Here we report calculated mean nearest-neighbour distance and surface energy for 7 films that contain nickel. All values come from PET-OMat-S calculations run in UPET 0.3.1.

\begin{tabular}{lrrrr}
\hline
crystal & crystal structure & film & mean nearest-neighbour distance (Å) & surface energy (J/m²) \\
\hline
TiAl3NiPt(010) & Amm2 & 5.8 Å & 2.604 & 1.6 \\
MnGaNi2(100) & I4/mmm & 7.5 Å & 2.469 & 1.8 \\
CoNiB(010) & Ima2 & 7.4 Å & 2.005 & 2.9 \\
MnNiO2(110) & P4/mmm & 4.4 Å & 2.120 & 0.6 \\
HfNiSiGe(010) & P2\_1/m & 7.3 Å & 2.376 & 1.5 \\
MnFeNi2(110) & P4/mmm & 5.6 Å & 2.476 & 2.2 \\
In3Ni2(0001) & P-3m1 & 5.4 Å & 2.657 & 0.9 \\
\hline
\end{tabular}

Of all the entries, In3Ni2(0001) reaches the largest mean nearest-neighbour distance (2.657 Å), while CoNiB(010) has the smallest mean nearest-neighbour distance (2.005 Å). Knowing the mean nearest-neighbour distance of a crystal in this set says little about its surface energy.